### Point defects in crystals that contain silicon: change in volume per atom, substitution energy and distance to the site's neighbours

This section looks at 9 point defects in crystals that contain silicon. For each of them, the change in volume per atom, substitution energy and distance to the site's neighbours were calculated with PET-MAD-S 1.6+D3(BJ), using UPET 0.3.1.

| crystal | crystal structure | defect | change in volume (%) | substitution energy (eV) | mean distance to neighbours (Å) |
|---|---|---|---|---|---|
| Si5GeN8 | I-4 | Al-doped, cell of 28 atoms | 1.4 | 0.8 | 1.8490 |
| Si4SnC5 | P3m1 | N-doped, cell of 40 atoms | -0.5 | -1.2 | 1.9433 |
| Si3SnC4 | P3m1 | Ge-doped, cell of 32 atoms | 0.9 | 1.2 | 1.9864 |
| HfTiSi2C4 | P3m1 | Ga-doped, cell of 32 atoms | 1.0 | 1.6 | 2.0555 |
| SiC | P6_3mc | P-doped, cell of 32 atoms | 3.8 | 1.8 | 2.1284 |
| Si5Ge3C2 | C2 | Bi-doped, cell of 30 atoms | 2.6 | 1.8 | 2.3139 |
| Si5Ge2SnC4 | R3 | As-doped, cell of 24 atoms | -0.2 | -0.6 | 2.3388 |
| SiS2 | CdI2 type | Se-doped, cell of 54 atoms | 1.0 | 0.6 | 2.4163 |
| InSiTe3 | P-31m | Cd-doped, cell of 30 atoms | -0.5 | 0.3 | 3.0220 |

On the whole, the change in volume per atom tends to be larger where the substitution energy is higher. Ge-doped Si3SnC4 and Se-doped SiS2 go against this tendency. Ge-doped Si3SnC4 has the higher substitution energy of the two (1.2 eV against 0.6 eV), but its change in volume per atom (0.9 %) is smaller than that of Se-doped SiS2 (1.0 %).

Here the defects carry no charge, and the energies assume that atoms are exchanged with the pure elements.